Calculated density, density of states near the Fermi level and volume per atom, crystals that contain gallium

For 12 crystals that contain gallium, the density, density of states near the Fermi level and volume per atom were calculated with PBE in VASP and collected in the table below. Unlike the other columns, the mean atomic mass came directly from the formula of each crystal.

| crystal | structure | density (g/cm³) | mean atomic mass (u) | DOS within 0.2 eV of the Fermi level (states/eV per atom) | volume per atom (Å³) |
|---|---|---|---|---|---|
| GaHg2 | P-62m | 10.6 | 157 | 0.381 | 24.62 |
| La2GaAgAu4 | R-3m | 11.3 | 155 | 0.513 | 22.85 |
| Zn4GaHgOs2 | R-3m | 12.5 | 114 | 0.420 | 15.18 |
| Ga2In2Sb3As | R3m | 5.3 | 101 | 0.078 | 31.54 |
| Zr3Ga2 | P4/mbm | 6.8 | 83 | 1.127 | 20.09 |
| Al3GaPd4 | R3 | 8.1 | 72 | 0.253 | 14.86 |
| Zn5Ga | R32 | 6.7 | 66 | 0.218 | 16.42 |
| AlGaSbN | Pmm2 | 5.1 | 58 | 0.312 | 18.95 |
| AlGa2SbN2 | I-4m2 | 5.3 | 53 | 0.326 | 16.40 |
| Al3GaCu2 | Pmmm | 4.7 | 46 | 0.334 | 16.51 |
| AlGa2AsN2 | I-4m2 | 5.1 | 45 | 0.073 | 14.58 |
| Al2GaAsN2 | Imm2 | 4.5 | 38 | 0.142 | 14.09 |

Of all entries, Ga2In2Sb3As had the largest volume per atom, at 31.54 Å³, and Al2GaAsN2 the smallest, at 14.09 Å³. Where the mean atomic mass was higher, the volume per atom was mostly larger too. Not every pair followed it. Zn4GaHgOs2 had a higher mean atomic mass than AlGaSbN (114 u against 58 u), but a volume per atom of 15.18 Å³, which was smaller than the 18.95 Å³ of AlGaSbN. Another exception was found for Al3GaPd4, which had a higher mean atomic mass than Al3GaCu2 (72 u and 46 u) but a volume per atom that was smaller (14.86 Å³ and 16.51 Å³). The 6 crystals that contain aluminium had a mean volume per atom of 15.90 Å³, the others one of 21.78 Å³.